Calculated volume per atom and formation energy of crystals of three elements

Here we collect 12 crystals of three elements and their volume per atom and formation energy. Every value was calculated with r2SCAN, using VASP.

```json
[
  {"crystal": "Si8GeSn3", "structure": "C2", "volume per atom (Å³)": 23.625, "formation energy (eV/atom)": 0.122},
  {"crystal": "Mg2CuGe", "structure": "F-43m", "volume per atom (Å³)": 16.947, "formation energy (eV/atom)": 0.117},
  {"crystal": "Mg14CdSb", "structure": "P-6m2", "volume per atom (Å³)": 22.204, "formation energy (eV/atom)": -0.046},
  {"crystal": "Si5SnC6", "structure": "Cm", "volume per atom (Å³)": 11.195, "formation energy (eV/atom)": -0.098},
  {"crystal": "Ag3AsS3", "structure": "R3c", "volume per atom (Å³)": 21.667, "formation energy (eV/atom)": -0.175},
  {"crystal": "PdPtTe4", "structure": "Pca2_1", "volume per atom (Å³)": 24.559, "formation energy (eV/atom)": -0.290},
  {"crystal": "B2PN", "structure": "Pmn2_1", "volume per atom (Å³)": 8.649, "formation energy (eV/atom)": -0.388},
  {"crystal": "ZnCo6P4", "structure": "P-6m2", "volume per atom (Å³)": 11.002, "formation energy (eV/atom)": -0.431},
  {"crystal": "Ag2HgI4", "structure": "I-4", "volume per atom (Å³)": 38.095, "formation energy (eV/atom)": -0.469},
  {"crystal": "Zn2HgS3", "structure": "R3m", "volume per atom (Å³)": 21.578, "formation energy (eV/atom)": -0.683},
  {"crystal": "GaAgO2", "structure": "I-42d", "volume per atom (Å³)": 13.606, "formation energy (eV/atom)": -1.351},
  {"crystal": "Sr3SiO", "structure": "Imma", "volume per atom (Å³)": 25.700, "formation energy (eV/atom)": -1.500}
]
```

Of all crystals in the table, Ag2HgI4 has the largest volume per atom (38.095 Å³) and B2PN the smallest volume per atom (8.649 Å³). There is no clear pattern linking the volume per atom to the formation energy in this table.